Listed are 9 crystals of the NiAs type with their elastic constant C13, longitudinal speed of sound, elastic constant C44 and lattice parameter c, as calculated in MACE with MACE-MPA-0.

```
crystal  C13 (GPa)  longitudinal speed of sound (km/s)  C44 (GPa)  c (Å)
AlAs          58.4                                 5.3         37  6.161
NiTe          62.8                                 4.1         35  5.347
PtSb          83.5                                 3.6         24  5.554
FePd          93.6                                 5.1         53  8.720
NiPd         108.9                                 5.1         67  8.482
CoRu         134.6                                 6.3        113  8.317
NbSe         134.7                                 5.9        128  7.150
AlRu         152.2                                 5.9         82  7.758
MoN          282.4                                 7.0         48  5.757
```

The highest longitudinal speed of sound was found for MoN, at 7.0 km/s. The lowest longitudinal speed of sound was that of PtSb, at 3.6 km/s. A tendency showed between longitudinal speed of sound and elastic constant C13: the two mostly rose together. Against this tendency, AlAs had a higher longitudinal speed of sound than PtSb (5.3 km/s and 3.6 km/s) but a lower elastic constant C13 (58.4 GPa and 83.5 GPa).